For 9 crystals of the Cu3Au type, the density and volume per atom given below were calculated with PBE using VASP. Mean atomic mass is fixed by the formula and needs no calculation.

| crystal | density (g/cm³) | volume per atom (Å³) | mean atomic mass (u) |
|---|---|---|---|
| Au3Cl | 13.79 | 18.86 | 157 |
| ZrAs3 | 6.79 | 19.31 | 79 |
| PbI3 | 6.69 | 36.47 | 147 |
| ZnGe3 | 6.29 | 18.71 | 71 |
| SiAs3 | 5.66 | 18.55 | 63 |
| Cs3Rh | 4.71 | 44.25 | 125 |
| Cs3Nb | 3.63 | 56.22 | 123 |
| Ca3S | 2.06 | 30.71 | 38 |
| K3Sc | 1.27 | 53.12 | 41 |

K3Sc has the lowest density (1.27 g/cm³), and Au3Cl the highest (13.79 g/cm³). Crystals with a higher density generally have a higher mean atomic mass. The tendency does not hold for ZrAs3 and Cs3Rh: the density of ZrAs3 is higher (6.79 g/cm³ against 4.71 g/cm³), while its mean atomic mass is lower (79 u against 125 u). In Cs3Rh the volume per atom is 44.25 Å³, against 19.31 Å³ in ZrAs3. This difference makes Cs3Rh less dense than ZrAs3, even though its atoms are heavier. The comparison of ZnGe3 with Cs3Nb also runs counter to the tendency. The density of ZnGe3 is higher (6.29 g/cm³ against 3.63 g/cm³), while its mean atomic mass (71 u) is lower than that of Cs3Nb (123 u). More room per atom, 56.22 Å³ in Cs3Nb against 18.71 Å³ in ZnGe3, accounts for the lower density of Cs3Nb, despite its heavier atoms. The density of ZrAs3 (6.79 g/cm³) is close to that of PbI3 (6.69 g/cm³), while the mean atomic mass is 79 u and 147 u respectively. Measured volumes are usually slightly smaller than those from PBE, so its densities are slightly too low.